## Calculated maximum atomic spin moment and gap between filled and empty levels of point defects in crystals that contain indium

This table collects the calculated maximum atomic spin moment and gap between filled and empty levels of 11 point defects in crystals that contain indium. All values come from HSE06 calculations carried out in VASP 6.6.1. Before these calculations, the crystal structures were relaxed with r2SCAN.

| crystal | crystal structure | defect | max. spin moment of an atom (μB) | gap between filled and empty levels (eV) |
|---|---|---|---|---|
| Al4In4AsP7 | P2 | Sn-doped, cell of 32 atoms | 0.263 | 0.0 |
| In2AsP | R3m | In-on-P antisite, cell of 28 atoms | 0.002 | 0.1 |
| AlGaIn2N4 | I-4 | 25% Cd | 0.273 | 0.1 |
| Al5In2As4P3 | R3m | Si-doped, cell of 42 atoms | 0.139 | 0.1 |
| Ga4InN5 | I-4 | Ga interstitial, cell of 31 atoms | 0.146 | 0.5 |
| Al5InN6 | P31m | Zn-doped, cell of 36 atoms | 0.404 | 0.8 |
| Al3Ga2In3N8 | Pm | 6.25% C | 0.334 | 1.0 |
| AlIn3N4 | P-43m | Fe-doped, cell of 32 atoms | 4.012 | 1.3 |
| Al2Ga3InN6 | Pm | Ga vacancy (site 1 of 3), cell of 23 atoms | 0.564 | 1.3 |
| Sr2In2O5 | Ima2 | P-doped, cell of 36 atoms | 0.374 | 1.3 |
| Sc2AlInO6 | R3 | In vacancy, cell of 39 atoms | 0.592 | 2.0 |

Where the gap between filled and empty levels is larger, the maximum atomic spin moment is generally larger too. One departure from the tendency involves the In-on-P antisite in In2AsP and Sn-doped Al4In4AsP7. Although the In-on-P antisite in In2AsP has the larger gap between filled and empty levels of the two, at 0.1 eV against 0.0 eV, its maximum atomic spin moment of 0.002 μB is smaller than the 0.263 μB of Sn-doped Al4In4AsP7. At 4.012 μB, the maximum atomic spin moment of Fe-doped AlIn3N4 is the largest in the table. The maximum atomic spin moment of the In-on-P antisite in In2AsP, at 0.002 μB, is the smallest.